For 10 crystals that contain silver we now have mean nearest-neighbour distance and maximum zone-centre phonon frequency without LO shift, calculated at the PET-OMAD-S level in UPET. They are all in the table.

```
crystal,mean nearest-neighbour distance (Å),"max. phonon at Γ, no LO shift (cm⁻¹)"
Ca2AgAu (Heusler),3.117,206.68
LiLaAg2 (P4/mmm),3.106,218.93
Li2AgSn (F-43m),2.806,336.72
LiCdAg2 (Heusler),2.800,311.91
In2Ag2Si (Cm),2.770,197.73
Ag2PbAsP (P4mm),2.692,189.84
Cu2AgPt (R-3m),2.651,234.29
NbAg2Rh (P4/mmm),2.642,221.44
TlAgSe2 (I-42d),2.619,176.62
AgGeAs (P4_2/mmc),2.548,283.73
```

Ca2AgAu comes out with the largest mean nearest-neighbour distance, 3.117 Å. The smallest mean nearest-neighbour distance belongs to AgGeAs, at 2.548 Å. Sorting by mean nearest-neighbour distance leaves the maximum zone-centre phonon frequency without LO shift column without any clear trend.